## Calculated electron affinity, band gap and ionisation energy for films with (010) faces

This table covers 16 films with (010) faces. It gives their electron affinity, band gap and ionisation energy, calculated with HSE06@PBE. The program was GPAW. Before these calculations, the structures were relaxed with r2SCAN.

| crystal | crystal structure | film | electron affinity (eV) | band gap (eV) | ionisation energy (eV) |
|---|---|---|---|---|---|
| SrSnS2(010) | P2_1/c | 5.8 Å | 1.841 | 2.4 | 4.23 |
| SiGe3(010) | Imm2 | 13.1 Å, H-capped | 3.483 | 1.0 | 4.52 |
| BaSe2(010) | C2/c | 12.0 Å | 3.040 | 1.6 | 4.61 |
| Si3Ge(010) | Pmc2_1 | 13.4 Å, H-capped | 3.411 | 1.3 | 4.73 |
| AlIn2Sb3(010) | Imm2 | 20.3 Å | 3.686 | 1.1 | 4.83 |
| HgP4(010) | P2_1/c | 15.6 Å | 4.187 | 1.1 | 5.25 |
| TlBS3(010) | P2_1/c | 17.6 Å | 2.616 | 2.7 | 5.34 |
| PbSnS2(010) | Amm2 | 4.1 Å | 3.404 | 2.1 | 5.47 |
| AlGa3As3P(010) | Cm | 7.9 Å | 3.800 | 1.7 | 5.55 |
| ZrHfSe4(010) | P2_1/m | 7.9 Å | 3.825 | 1.8 | 5.61 |
| NaHO(010) | P2_1/m | 8.4 Å | 1.378 | 4.3 | 5.66 |
| PbSO3(010) | P2_1/m | 8.1 Å | 3.125 | 3.7 | 6.78 |
| Ge2SiN4(010) | P2_1/m | 6.0 Å | 4.333 | 2.7 | 7.00 |
| PbF2(010) | Pnma | 9.6 Å | 1.602 | 5.5 | 7.14 |
| NaNO2(010) | Imm2 | 8.1 Å | 3.774 | 3.7 | 7.51 |
| KClO3(010) | P2_1/m | 5.6 Å | 1.012 | 7.0 | 7.98 |

The largest band gap belongs to KClO3(010), at 7.0 eV. The smallest band gap belongs to SiGe3(010), at 1.0 eV. The ionisation energy and the band gap tend to rise together. A higher ionisation energy usually comes with a larger band gap. An exception: HgP4(010) has a higher ionisation energy than SrSnS2(010) (5.25 eV against 4.23 eV). Its band gap is smaller all the same (1.1 eV against 2.4 eV). ZrHfSe4(010) and TlBS3(010) form a further exception. With 5.61 eV, ZrHfSe4(010) has a higher ionisation energy than TlBS3(010) with 5.34 eV. But the band gap of ZrHfSe4(010) is smaller: 1.8 eV for ZrHfSe4(010), 2.7 eV for TlBS3(010). A close ionisation energy does not imply a close band gap. For ZrHfSe4(010) the values are 5.61 eV and 1.8 eV. For NaHO(010) they are 5.66 eV and 4.3 eV. For the 4 crystals that contain oxygen, the band gap averages 4.7 eV. The remaining crystals average 2.1 eV.